The table below lists band gap and ionisation energy for 19 films that contain silicon. All values were calculated with HSE06@PBE in GPAW. The structures were not relaxed with the method used here. That step was done with PBE.

```
crystal          crystal structure                               film  band gap (eV)  ionisation energy (eV)
Ge2SiN4(010)                P2_1/m                              6.1 Å            2.5                     7.0
HfSiC2(11-20)                  R3m                              9.9 Å            1.5                     4.1
Si4Cl(111)                       –  13 Å, H-capped, Cl at the surface            1.5                     6.1
SiGe3(11-20)                   R3m                    4.0 Å, H-capped            2.7                     5.4
SiSnC2(11-20)                  R3m                              5.0 Å            0.8                     5.2
Si2Ge3Sn(010)                 Imm2                   12.3 Å, H-capped            1.2                     4.5
MgSiO3(100)                   C2/m                             20.8 Å            5.0                     8.0
Y2Si3N4O3(100)             P-42_1m                             11.5 Å            2.9                     5.4
Si7Ge(010)                    Cmm2                    9.5 Å, H-capped            1.3                     4.9
SiO2(110)                   C222_1                             13.1 Å            3.5                     7.9
Mg3Si3S2O7(001)                  –              7 Å, S at the surface            2.9                     6.8
SiGeN2O(100)                  P2_1                             14.5 Å            4.3                     7.8
Si2Sn(100)                   I-4m2                    6.2 Å, H-capped            1.6                     5.0
Si2CN4(100)                   Aea2                             13.8 Å            5.1                     7.5
Si3Ge(010)                    Imm2                    6.4 Å, H-capped            1.5                     5.0
SiS2(110)                        –             10 Å, S at the surface            3.6                     7.5
SiC(110)               zinc blende                    4.7 Å, H-capped            3.7                     5.9
SiGe(100)                     Pmma                    5.9 Å, H-capped            2.2                     5.1
Si5Ge(100)                    Imm2                    5.8 Å, H-capped            2.2                     5.2
```

Crystals with a larger band gap mostly have a higher ionisation energy as well. It is a tendency, not a strict rule. HfSiC2(11-20) and SiSnC2(11-20) go against this. HfSiC2(11-20) has the larger band gap, 1.5 eV against 0.8 eV. Yet its ionisation energy is lower, 4.1 eV against 5.2 eV.

Likewise, SiGe(100) and Si4Cl(111) do not follow it. For band gap, SiGe(100) comes out at 2.2 eV and Si4Cl(111) at 1.5 eV, so SiGe(100) has the larger band gap. For ionisation energy, SiGe(100) gives 5.1 eV and Si4Cl(111) gives 6.1 eV, so the ionisation energy of SiGe(100) is lower. For ionisation energy, MgSiO3(100) is at the top with 8.0 eV. HfSiC2(11-20) is at the bottom with 4.1 eV. For the 5 crystals that contain oxygen, I get a mean ionisation energy of 7.2 eV. The remaining ones give 5.6 eV.